Crystals that contain sulfur: mean nearest-neighbour distance and density

I ran PBE+D3(BJ) calculations in the unnamed plane-wave code for 14 crystals that contain sulfur, and the table collects the resulting mean nearest-neighbour distance and density. The average atomic mass is just a consequence of the composition, so it is not an output of the calculations.

| crystal | structure | mean nearest-neighbour distance (Å) | mean atomic mass (u) | density (g/cm³) |
|---|---|---|---|---|
| Zr3Hf4TiS16 | P-3m1 | 2.5142 | 64.5 | 5.026 |
| Ti2TeSeS2 | P3m1 | 2.4863 | 61.1 | 4.934 |
| Hf5Se3S7 | P3m1 | 2.5748 | 90.3 | 6.685 |
| InS | NiAs type | 2.8197 | 73.4 | 5.494 |
| TaBiS4 | Cm | 2.4898 | 86.4 | 6.437 |
| Sb4Te3S3 | Cm | 2.7775 | 96.6 | 5.793 |
| Al8Se5S3 | P3m1 | 2.4000 | 44.2 | 3.146 |
| TaMo3S8 | Pmm2 | 2.4108 | 60.4 | 5.708 |
| NbTeS | R3m | 2.5761 | 84.2 | 6.336 |
| TiSeS | R3m | 2.4693 | 53.0 | 4.447 |
| TaSeS | R3m | 2.5092 | 97.3 | 7.981 |
| SiGe2SnSe4S4 | Pm | 2.4593 | 61.3 | 4.779 |
| TaMoTe2S2 | P-6m2 | 2.5957 | 99.4 | 7.819 |
| TaW3Te2S6 | P3m1 | 2.4836 | 98.3 | 8.572 |

The density and the mean atomic mass broadly move together here. A higher density usually means a higher mean atomic mass, though not in every case. An example that does not fit is TaBiS4 against Sb4Te3S3: 6.437 g/cm³ against 5.793 g/cm³ in density, but 86.4 u against 96.6 u in mean atomic mass, so the mean atomic mass of TaBiS4 is lower. Comparing the two, Sb4Te3S3 has the heavier atoms but the lower density. That is because its volume per atom of 27.693 Å³ is larger than the 22.279 Å³ of TaBiS4, and density is the mean atomic mass divided by this volume.